Layer spacing and mean nearest-neighbour distance across sheets that contain manganese

This covers 7 sheets that contain manganese. The layer spacing and mean nearest-neighbour distance in the table were all obtained from PET-OMat-S+D3(BJ) calculations in UPET 0.3.1.

```
crystal,form,layer spacing (Å),mean nearest-neighbour distance (Å)
MnBi2Te2Se2,2 layers,13.18,2.87
MnC2O6,2 layers,4.90,1.36
MnBiSbTe4,2 layers,13.39,2.95
MgMn2O8,3 layers,5.74,1.64
MnS2,2 layers,5.76,2.23
MnReS4,2 layers,5.88,2.28
MnBi2Te4,"turned 180°, Te over Te",14.55,2.97
```

The mean nearest-neighbour distance ranges from 1.36 Å for MnC2O6 up to 2.97 Å for MnBi2Te4. Every crystal holds the same position whether you sort by mean nearest-neighbour distance or by layer spacing.